# Summary of computed densities for crystals of space group P6/mmm

The table lists the densities of 15 crystals of space group P6/mmm, calculated with r2SCAN in VASP 6.6.1. Unlike the other columns, the mean atomic mass was derived from the chemical formula rather than from the calculations.

| crystal | density (g/cm³) | mean atomic mass (u) |
|---|---|---|
| LaIr3Si2 | 12.682 | 128.62 |
| Hg | 12.145 | 200.59 |
| LaHg2 | 11.238 | 180.03 |
| LaLuRh6B4 | 10.130 | 81.22 |
| Hf4Al3 | 9.946 | 113.56 |
| LuCo5 | 9.710 | 78.27 |
| LaYRu6B4 | 9.092 | 73.12 |
| YCo5 | 7.731 | 63.93 |
| ZrRu6Si6 | 7.673 | 66.63 |
| KIn9Co2 | 7.023 | 99.20 |
| WTeO6 | 5.787 | 50.93 |
| TiNbB4 | 5.739 | 30.67 |
| LaSi2 | 4.991 | 65.03 |
| TiB2 | 4.506 | 23.16 |
| LiHgC12 | 3.474 | 25.12 |

The highest density in the set belonged to LaIr3Si2, at 12.682 g/cm³, while LiHgC12 had the lowest density, at 3.474 g/cm³. On the whole, the density and the mean atomic mass rose together: crystals whose density was higher mostly also had a higher mean atomic mass. An exception was LaYRu6B4, whose density of 9.092 g/cm³ exceeded the 7.023 g/cm³ of KIn9Co2, while its mean atomic mass of 73.12 u was lower than the 99.20 u of KIn9Co2. Although the atoms of KIn9Co2 are heavier, it is the less dense of the two because they take up more room, with a volume per atom of 23.45 Å³ against 13.36 Å³ for LaYRu6B4.